## Calculated density, mean nearest-neighbour distance and maximum atomic spin moment for crystals of space group Amm2

Below are density, mean nearest-neighbour distance and maximum atomic spin moment for 6 crystals of space group Amm2. All values come from PBEsol calculations run in Quantum ESPRESSO.

```
crystal,density (g/cm³),mean nearest-neighbour distance (Å),max. spin moment of an atom (μB)
Fe2Co2NiPt,11.55,2.500,2.77
CoNi2Pd3,10.73,2.542,2.08
Co2NiPt,13.22,2.484,1.89
Co5PtSi3,9.14,2.247,1.10
FeCuBC,7.34,1.833,1.06
Cu2SeSO8,4.42,1.635,0.64
```

No crystal in the table exceeds the mean nearest-neighbour distance of CoNi2Pd3, 2.542 Å, and none falls below that of Cu2SeSO8, 1.635 Å. Mean nearest-neighbour distance and maximum atomic spin moment mostly change together, with larger mean nearest-neighbour distances going along with larger maximum atomic spin moments. The trend does not always hold. CoNi2Pd3 has a larger mean nearest-neighbour distance than Fe2Co2NiPt (2.542 Å against 2.500 Å), yet its maximum atomic spin moment is smaller: 2.08 μB compared with 2.77 μB. For Fe2Co2NiPt the mean nearest-neighbour distance is 2.500 Å, for Co2NiPt it is 2.484 Å, almost the same. The maximum atomic spin moment, by contrast, is 2.77 μB for Fe2Co2NiPt and 1.89 μB for Co2NiPt.